Calculated minimum direct gap and density of crystals of space group P-3m1

Calculations were carried out with SIESTA at the PBEsol level for 16 crystals of space group P-3m1. The minimum direct gap and density obtained are listed below.

| crystal | minimum direct gap (eV) | density (g/cm³) |
|---|---|---|
| Cs2ZrF6 | 6.911 | 4.60 |
| YScAl2O6 | 4.144 | 4.26 |
| La2O3 | 3.898 | 6.73 |
| Cs2PtF6 | 2.588 | 5.77 |
| Ba2MgS3 | 2.455 | 4.08 |
| CsAu3Se2 | 1.809 | 8.72 |
| NaLiTa2O4 | 1.704 | 9.34 |
| SrMg2N2 | 1.681 | 3.77 |
| HfAl2CdO6 | 1.680 | 6.51 |
| ScAlN2 | 1.308 | 4.23 |
| Ba4HgSnS6 | 1.297 | 5.17 |
| SnSiO4 | 1.232 | 2.59 |
| BaZn2P2 | 0.889 | 5.08 |
| SrCd2P2 | 0.875 | 5.35 |
| MgPb2S3 | 0.830 | 6.34 |
| In2O3 | 0.541 | 7.35 |

The highest density in the table is found for NaLiTa2O4 (9.34 g/cm³), and the lowest for SnSiO4 (2.59 g/cm³). No systematic dependence of the density on the minimum direct gap can be discerned from these data.